The table lists the change in volume per atom, distance to the site's neighbours and substitution energy of 13 germanium-doped crystals, calculated with PBE in Quantum ESPRESSO 7.5.

| crystal | crystal structure | defect | change in volume (%) | mean distance to neighbours (Å) | substitution energy (eV) |
|---|---|---|---|---|---|
| ScAlCl6 | R-3 | Ge-doped, cell of 32 atoms | 1.66 | 2.480 | 3.284 |
| ZrHfSi2O8 | I-4m2 | Ge-doped, cell of 36 atoms | 1.35 | 1.746 | 3.776 |
| ScAlN2 | C2/m | Ge-doped, cell of 24 atoms | 1.30 | 2.165 | 3.829 |
| Al2GaN3 | P6_3mc | Ge-doped, cell of 48 atoms | 1.27 | 1.976 | 4.428 |
| GaIn3As2P2 | P-4m2 | Ge-doped, cell of 32 atoms | 0.87 | 2.556 | 1.009 |
| In4AsP3 | Pm | Ge-doped, cell of 32 atoms | 0.79 | 2.624 | 1.381 |
| WSi2 | I4/mmm | Ge-doped, cell of 27 atoms | 0.70 | 2.659 | 0.763 |
| GaB2P3 | I-4m2 | Ge-doped, cell of 30 atoms | 0.65 | 2.092 | 1.179 |
| AlMo6Si | Pm-3 | Ge-doped, cell of 32 atoms | 0.41 | 2.779 | 0.619 |
| RuSbAs | Pmn2_1 | Ge-doped, −1% biaxial strain in the (010) plane, cell of 24 atoms | 0.05 | 2.558 | 0.665 |
| SnAs | rock salt | Ge-doped, cell of 32 atoms | −0.16 | 2.895 | 0.489 |
| TiO2 | P4_2/mnm | Ge-doped, cell of 24 atoms | −0.93 | 1.934 | 4.519 |
| GaIn3Br3 | Pm-3m | Ge-doped, cell of 28 atoms | −1.14 | 2.974 | −0.064 |

No crystal in the table exceeds the substitution energy of Ge-doped TiO2, which is 4.519 eV. None falls below that of Ge-doped GaIn3Br3, which is −0.064 eV. The substitution energy and the distance to the site's neighbours broadly move in opposite directions across the table.

The trend does not hold for Ge-doped ScAlCl6 against Ge-doped GaB2P3. Although Ge-doped ScAlCl6 has a higher substitution energy, 3.284 eV compared with 1.179 eV, its distance to the site's neighbours of 2.480 Å is larger than the 2.092 Å of Ge-doped GaB2P3. Dividing the table by whether the crystals contain arsenic gives 4 crystals with a mean substitution energy of 0.886 eV and a remainder with a mean of 2.481 eV. The defects are neutral. Their energies refer to atoms exchanged with the pure elements.